## Lattice parameter a and density computed for crystals of space group Imma that contain selenium

The table lists the lattice parameter a and density of 8 crystals of space group Imma that contain selenium. All values were calculated with r2SCAN in VASP.

```
crystal   a (Å)  density (g/cm³)
SnSeS    7.4708            5.000
TiSnSe4  7.2667            5.285
Ca3SiSe  7.4313            2.429
GeSnSe4  7.3712            5.553
ZrSnSe4  7.6442            5.356
HfTiSe4  7.3346            6.184
HfSnSe4  7.5705            6.336
ZrTiSe4  7.3409            5.107
```

The density varies without a clear dependence on the lattice parameter a. A mean lattice parameter a of 7.3141 Å is found for the 3 crystals that contain titanium. The other crystals give a mean of 7.4976 Å.